### Computed electron affinity and band gap for films that contain cadmium

We calculated the electron affinity and band gap of 8 films that contain cadmium with HSE06, using the unnamed plane-wave code, and the results are given below. All structures had first been relaxed with PBE.

| crystal | crystal structure | film | electron affinity (eV) | band gap (eV) |
|---|---|---|---|---|
| Cd2Hg2SeS3(11-20) | P3m1 | 10.7 Å | 4.101 | 2.076 |
| Cd5Te4Se(11-20) | R3m | 9.2 Å | 3.810 | 2.092 |
| In4CdAs4S(11-20) | R3m | 4.3 Å | 3.432 | 2.158 |
| ZnCd4Te5(100) | Imm2 | 9.2 Å | 3.611 | 2.210 |
| MgCd3O4(010) | Cm | 8.9 Å | 4.362 | 2.216 |
| MgZn3Cd2O6(100) | C2 | 15.2 Å | 4.384 | 2.219 |
| Mg3Zn4Cd2O9(010) | – | 15 Å, Cd at the surface | 3.756 | 2.269 |
| CdTe(10-10) | wurtzite | 4.0 Å | 3.355 | 2.484 |

Of all entries, the band gap was largest for CdTe(10-10) (2.484 eV) and smallest for Cd2Hg2SeS3(11-20) (2.076 eV). We saw no clear link between the band gap and the electron affinity of these crystals. With almost equal band gap (2.210 eV for ZnCd4Te5(100), 2.216 eV for MgCd3O4(010)), the two differed clearly in electron affinity, at 3.611 eV and 4.362 eV.